Table of minimum optical phonon frequency and density for crystals of space group R3m that contain oxygen

8 crystals of space group R3m that contain oxygen listed. Their minimum optical phonon frequency and density were calculated with MACE-MPA-0+D3(BJ), run in MACE.

| crystal | min. optical phonon at Γ (cm⁻¹) | density (g/cm³) |
|---|---|---|
| AgAuI2O8 | −119.92 | 2.910 |
| Sc2Zn2CdO6 | 39.44 | 4.973 |
| ScAgPt3O8 | 87.19 | 8.853 |
| SiGeSn2O8 | −173.12 | 2.688 |
| BaSrZr2O6 | −144.03 | 5.616 |
| MgZn2CdO4 | 43.11 | 5.254 |
| ZnSnO3 | 117.58 | 6.381 |
| Zn4Se3O | −90.39 | 5.361 |

For minimum optical phonon frequency, ZnSnO3 is at the top with 117.58 cm⁻¹ and SiGeSn2O8 at the bottom with −173.12 cm⁻¹. Density and minimum optical phonon frequency tend to rise together here. There are exceptions.

BaSrZr2O6 and Sc2Zn2CdO6 go against this. Density: 5.616 g/cm³ for BaSrZr2O6, 4.973 g/cm³ for Sc2Zn2CdO6. Minimum optical phonon frequency: −144.03 cm⁻¹ for BaSrZr2O6, 39.44 cm⁻¹ for Sc2Zn2CdO6. So BaSrZr2O6 has the higher density but the lower minimum optical phonon frequency. Mean minimum optical phonon frequency for the 4 crystals that contain zinc: 27.43 cm⁻¹. For the rest: −87.47 cm⁻¹. The table lists some phonon frequencies as negative. These are imaginary frequencies. They show that this form of the structure is not stable.